Table 1 lists the density of states near the Fermi level, mean nearest-neighbour distance and density of 9 crystals that contain indium, calculated at the PBEsol level with VASP.

| crystal | DOS within 0.2 eV of the Fermi level (states/eV per atom) | mean nearest-neighbour distance (Å) | density (g/cm³) |
|---|---|---|---|
| LiInSn (half-Heusler) | 0.067 | 2.89 | 5.36 |
| MnInF4 (P-43m) | 0.207 | 1.98 | 3.77 |
| ScAl2InAs4 (P4/mmm) | 0.308 | 2.70 | 5.36 |
| Ca3Zr3In2C2 (P-4m2) | 0.379 | 2.51 | 5.14 |
| MgIn (R-3m) | 0.382 | 3.07 | 5.04 |
| In2AgSn (R3m) | 0.426 | 2.88 | 7.65 |
| InCuSn2 (P-6m2) | 0.454 | 2.74 | 7.46 |
| In4Sn3Pb (I-42m) | 0.522 | 3.01 | 7.83 |
| LaGaInPd (Cmmm) | 0.679 | 2.74 | 7.92 |

Among the crystals listed, the highest density is found for LaGaInPd, at 7.92 g/cm³, while MnInF4 has the lowest, at 3.77 g/cm³. Across the table, density and density of states near the Fermi level broadly rise together. One departure from this trend involves LiInSn and MgIn: although the density of LiInSn is higher (5.36 g/cm³ versus 5.04 g/cm³), its density of states near the Fermi level, 0.067 states/eV per atom, is lower than that of MgIn, 0.382 states/eV per atom. For the 4 entries that contain tin, the mean density is 7.08 g/cm³, against 5.45 g/cm³ for the others.